Table of band gaps for crystals with the zinc-blende structure

The table below lists the band gaps of 9 crystals with the zinc-blende structure, calculated with r2SCAN+rVV10 in VASP. All structures were relaxed with r2SCAN before these calculations were carried out. No calculation is needed for the mean atomic mass, which is fixed by the formula of each crystal.

```
crystal  mean atomic mass (u)  band gap (eV)
TaC                     96.48          0.000
CdSe                    95.69          0.972
SiC                     20.05          1.689
RhGe                    87.77          0.000
ZnSe                    72.18          1.827
HgSe                   139.78          0.000
CaSe                    59.52          3.588
BP                      20.89          1.407
SnC                     65.36          0.965
```

A steady decrease in band gap is seen when one element is replaced by the next one down its group: ZnSe 1.827 eV, CdSe 0.972 eV, HgSe 0.000 eV. Where a crystal has a higher mean atomic mass than another, its band gap is in most cases smaller. Exceptions exist, such as ZnSe compared with BP. The mean atomic mass of ZnSe (72.18 u) is higher than that of BP (20.89 u), but its band gap (1.827 eV) is larger than 1.407 eV.